Results for crystals that contain tantalum: density and volume per atom

The following table covers 13 crystals that contain tantalum. It shows their calculated density and volume per atom, obtained with PBE in VASP 6.6.1. Keep in mind that the mean atomic mass is fixed by the formula. It is not an outcome of the calculations.

| crystal | structure | density (g/cm³) | mean atomic mass (u) | volume per atom (Å³) |
|---|---|---|---|---|
| Ta4Br | Im-3m | 12.8 | 160.74 | 20.79 |
| ZrTa | CsCl type | 11.1 | 136.09 | 20.38 |
| TaBr5 | R-3m | 3.6 | 96.75 | 44.88 |
| TaNbO | Pmmm | 11.7 | 96.62 | 13.73 |
| Ta3S4 | C2/m | 9.1 | 95.87 | 17.49 |
| Ta3P4 | I4/mmm | 10.5 | 95.25 | 15.12 |
| Ta2Al3Sn | P-4m2 | 8.5 | 93.59 | 18.28 |
| TaBi2O5 | Cmcm | 8.5 | 84.86 | 16.62 |
| Ta2NbO3 | P6/mmm | 11.3 | 83.80 | 12.30 |
| Li3Ta2O | R-3m | 8.7 | 66.45 | 12.74 |
| LiTaO2 | Pmmm | 7.5 | 54.97 | 12.13 |
| Ti3TaSi8 | C222 | 5.3 | 45.77 | 14.28 |
| TaH4 | P4_2/mnm | 9.2 | 37.00 | 6.69 |

Of all the crystals here, TaBr5 has the largest volume per atom, with 44.88 Å³. The smallest volume per atom is found for TaH4, with 6.69 Å³. Compare the columns for volume per atom and mean atomic mass. Where the volume per atom is larger, the mean atomic mass is mostly higher too. The tendency does not hold everywhere. Take Ta2Al3Sn and TaNbO. The volume per atom of Ta2Al3Sn is 18.28 Å³ and that of TaNbO is 13.73 Å³, so Ta2Al3Sn has the larger volume per atom. Even so, the mean atomic mass of Ta2Al3Sn is lower than that of TaNbO, 93.59 u compared with 96.62 u. Another exception is Ti3TaSi8 compared with Ta2NbO3. Ti3TaSi8 has the larger volume per atom, 14.28 Å³ against 12.30 Å³. Yet its mean atomic mass is lower, 45.77 u compared with 83.80 u.